Table of outward shift of the neighbours, density of states near the Fermi level and defect formation energy for point defects in crystals that contain molybdenum

Listed here are the outward shift of the neighbours, density of states near the Fermi level and defect formation energy of 12 point defects in crystals that contain molybdenum, each value calculated with PBE+D3(BJ) in VASP 6.6.1.

| crystal | crystal structure | defect | mean outward shift of neighbours (Å) | DOS within 0.4 eV of the Fermi level (states/eV per atom) | defect formation energy (eV) |
|---|---|---|---|---|---|
| NbMoSe2S2 | P3m1 | S-on-Nb antisite, −0.8% biaxial strain in the (0001) plane, cell of 24 atoms | 0.096 | 0.2 | 4.474 |
| TaWMo2Se8 | P-6m2 | W-on-Mo antisite, cell of 36 atoms | 0.002 | 0.2 | 0.355 |
| NbMo3S8 | P-6m2 | S vacancy (site 3 of 4), cell of 35 atoms | 0.010 | 0.2 | 3.337 |
| NbMo3SeS7 | P3m1 | S vacancy (site 3 of 7), cell of 35 atoms | 0.012 | 0.2 | 3.394 |
| TaMoS4 | P-6m2 | Mo-on-Ta antisite, cell of 24 atoms | −0.029 | 0.3 | 0.406 |
| TaW2MoSe8 | Pmm2 | Ta-on-W antisite (site 1 of 2), cell of 24 atoms | 0.029 | 0.3 | −0.668 |
| ReWMo2Se8 | Pmm2 | Re-on-Mo antisite (site 1 of 2), cell of 24 atoms | −0.004 | 0.3 | 1.639 |
| TiMoS4 | P-6m2 | S-on-Mo antisite, cell of 24 atoms | 0.045 | 0.4 | 5.474 |
| TiMo3S8 | P-6m2 | Mo vacancy (site 2 of 2), cell of 35 atoms | 0.049 | 0.4 | 6.942 |
| TiMoSe3S | P3m1 | Se-on-Mo antisite, cell of 24 atoms | 0.114 | 0.4 | 4.844 |
| NbW2MoSe8 | Pmm2 | Se-on-W antisite (site 2 of 2), cell of 24 atoms | 0.189 | 0.5 | 4.673 |
| TiMoSe2S2 | P3m1 | Ti-on-Mo antisite, cell of 24 atoms | −0.004 | 0.5 | −0.402 |

Crystals with a larger outward shift of the neighbours mostly have a higher defect formation energy as well. The tendency does not hold for the Ta-on-W antisite in TaW2MoSe8 and the Re-on-Mo antisite in ReWMo2Se8. The outward shift of the neighbours of the Ta-on-W antisite in TaW2MoSe8 is larger (0.029 Å against −0.004 Å), but its defect formation energy (−0.668 eV) is lower than that of the Re-on-Mo antisite in ReWMo2Se8 (1.639 eV). Separating out the 3 crystals that contain tantalum gives a mean outward shift of the neighbours of 0.001 Å for them and 0.056 Å for the rest. For the neutral defects listed, the energies are relative to the pure elements, with which atoms are exchanged.